The density, volume per atom and minimum direct gap of 14 crystals that contain sodium were computed with PBE in Quantum ESPRESSO. The table collects the results.

\begin{tabular}{lrrrr}
\hline
crystal & structure & density (g/cm³) & volume per atom (Å³) & minimum direct gap (eV) \\
\hline
BaNa4S2Br2 & P4/mmm & 2.58 & 32.469 & 2.23 \\
NaNbO3 & R3m & 4.26 & 12.764 & 3.42 \\
NaSbF4 & R-3m & 4.05 & 15.071 & 3.70 \\
NaNbO3 & R-3 & 4.09 & 13.316 & 4.10 \\
NaLaSn2O6 & I-42m & 6.18 & 13.316 & 1.71 \\
NaLaHfTiO6 & F-43m & 6.25 & 12.874 & 2.44 \\
NaTaO3 & Amm2 & 6.68 & 12.529 & 3.26 \\
K2NaNb3S9 & P3m1 & 3.09 & 23.981 & 0.65 \\
Na6Sn2S7 & C2/c & 2.58 & 25.712 & 2.04 \\
K5NaS3 & P-62m & 1.72 & 33.774 & 1.42 \\
NaBiS2 & R-3m & 5.01 & 24.546 & 1.62 \\
K5NaSe3 & P-62m & 2.23 & 37.687 & 1.17 \\
NaSc2AuO4 & C2/m & 5.42 & 14.309 & 2.81 \\
K2NaNb3Se9 & P3m1 & 4.35 & 27.755 & 0.36 \\
\hline
\end{tabular}

At 6.68 g/cm³, the density of NaTaO3 is the highest in the set. The density of K5NaS3 is the lowest, at 1.72 g/cm³. In general, a larger volume per atom goes with a lower density, with some exceptions. The tendency does not hold for NaBiS2 and NaNbO3 (R-3). Although the volume per atom of NaBiS2 is larger (24.546 Å³ against 13.316 Å³), its density is higher (5.01 g/cm³ against 4.09 g/cm³). The atoms of NaBiS2 are heavier on average than those of NaNbO3 (R-3) (74.0 u and 32.8 u). This explains why NaBiS2 is the denser crystal even though it has the larger volume per atom. NaSc2AuO4 and NaNbO3 (R3m) are also an exception. NaSc2AuO4 has the larger volume per atom (14.309 Å³ against 12.764 Å³), yet its density is higher (5.42 g/cm³ against 4.26 g/cm³). NaSc2AuO4 is denser than NaNbO3 (R3m) despite its larger volume per atom, because its atoms are heavier on average, at 46.7 u against 32.8 u.